Using UPET 0.3.1 at the PET-OMAD-S level, we obtain the surface energy and mean nearest-neighbour distance for 14 films with (001) faces. The table below summarizes them.

```
crystal,crystal structure,film,surface energy (J/m²),mean nearest-neighbour distance (Å)
Ta2NbC3(001),Immm,9.5 Å,3.52,2.1610
VW2(001),Fmmm,19.5 Å,3.27,2.5980
Ti3CN2(001),Immm,4.5 Å,3.08,2.0631
Ru2SiGe(001),P2_1,14.3 Å,2.43,2.3941
TiTa2Si6(001),C222,13.1 Å,2.35,2.5403
TiAl2(001),I4_1/amd,6.1 Å,1.70,2.7197
TaC(001),rock salt,8.9 Å,1.63,2.1406
ZrHfN2(001),I4_1/amd,4.5 Å,1.47,2.1844
NbAl12(001),Im-3,7.6 Å,1.23,2.7039
TiO2(001),I4_1/amd,7.2 Å,1.17,1.9260
Al2Ga(001),C2/m,9.4 Å,0.77,2.8266
YAs(001),rock salt,8.7 Å,0.77,2.8313
CaTe(001),rock salt,12.6 Å,0.32,3.1100
MoPbO4(001),I4_1/a,15.4 Å,0.27,1.9041
```

For the surface energy, Ta2NbC3(001) marks the upper end of the table at 3.52 J/m², and MoPbO4(001) marks the lower end at 0.27 J/m². Knowing the mean nearest-neighbour distance of a crystal in this table tells little about its surface energy. For Ta2NbC3(001) the mean nearest-neighbour distance is 2.1610 Å, for ZrHfN2(001) it is 2.1844 Å, almost the same. The surface energy, in contrast, differs clearly: 3.52 J/m² and 1.47 J/m². The 3 crystals that contain carbon have a mean surface energy of 2.74 J/m², the others one of 1.43 J/m².